A table of calculated Young's modulus and Debye temperature for crystals that contain platinum

We calculated the Young's modulus and Debye temperature of 11 crystals that contain platinum with PBEsol, using Quantum ESPRESSO, and collected the results in the table below.

```
crystal,structure,Young's modulus (GPa),elastic Debye temperature (K)
PtRu,P4/mmm,433.7,428.6
AlPtMo6,Pm-3,334.8,461.8
PtRh,P4/mmm,332.2,370.8
HfPtSi,Pnma,281.8,370.5
LiPt2,cubic Laves,207.5,321.4
Ti2NiPtGe2,P-4m2,197.1,392.6
PdPt,P4/mmm,196.0,280.9
Y3ScPt4Sb4,P-43m,142.0,280.0
Sc3AuPt2,P-3m1,112.9,246.4
NaPt2S3,R-3m,45.0,191.7
K2PtI2Br2,Cmmm,15.8,117.6
```

Among these crystals, the Debye temperature was highest for AlPtMo6, with 461.8 K, and lowest for K2PtI2Br2, with 117.6 K. The Young's modulus tended to rise with the Debye temperature. The tendency did not hold for Ti2NiPtGe2 compared with HfPtSi: with a higher Debye temperature (392.6 K against 370.5 K), Ti2NiPtGe2 had a lower Young's modulus, 197.1 GPa against 281.8 GPa.